For 14 bismuth-doped crystals, the change in volume per atom and substitution energy were calculated in the unnamed plane-wave code at the r2SCAN level and are listed below.

| crystal | crystal structure | defect | change in volume (%) | substitution energy (eV) |
|---|---|---|---|---|
| MgZnO2 | R-3m | Bi-doped, cell of 32 atoms | 6.63 | 5.25 |
| PtN2 | Pa-3 | Bi-doped, cell of 24 atoms | 5.78 | 3.66 |
| Nb2CN | R-3m | Bi-doped, cell of 28 atoms | 3.45 | 6.82 |
| ZnS | P6_3mc | Bi-doped, cell of 32 atoms | 3.09 | 3.96 |
| Al | hcp | Bi-doped, cell of 48 atoms | 2.80 | 1.99 |
| Cu2ZnSnS4 | I-42m | Bi-doped, cell of 32 atoms | 2.73 | 2.42 |
| NbN | NiAs type | Bi-doped, cell of 36 atoms | 2.55 | 6.83 |
| MgSe | wurtzite | Bi-doped, cell of 48 atoms | 1.88 | 3.98 |
| Ba3In2SeO5 | P4/mmm | Bi-doped, cell of 44 atoms | 1.83 | 3.31 |
| HgSe | zinc blende | Bi-doped, cell of 32 atoms | 1.57 | 1.61 |
| PbO2 | Pbcn | Bi-doped, cell of 24 atoms | 1.25 | -0.54 |
| In2SbAs | P3m1 | Bi-doped, cell of 36 atoms | 0.50 | 0.44 |
| Ga4SnSb2Te | I-42m | Bi-doped, cell of 32 atoms | 0.11 | 0.96 |
| Sr3SnO | Pm-3m | Bi-doped, cell of 35 atoms | 0.01 | -0.13 |

Substitution energy ranges from -0.54 eV for Bi-doped PbO2 up to 6.83 eV for Bi-doped NbN. Substitution energy and change in volume per atom tend to rise together here, with some exceptions.

Against the tendency, Bi-doped NbN shows a higher substitution energy than Bi-doped PtN2 (6.83 eV vs. 3.66 eV), while its change in volume per atom is smaller (2.55 % vs. 5.78 %). Bi-doped MgSe and Bi-doped Al form a further exception. Bi-doped MgSe has the higher substitution energy (3.98 eV against 1.99 eV), yet its change in volume per atom (1.88 %) is smaller than that of Bi-doped Al (2.80 %). For the 3 entries that contain nitrogen, the mean substitution energy comes to 5.77 eV. For the rest it is 2.11 eV.

Each defect is neutral, and its energy is given for atoms exchanged with the pure elements.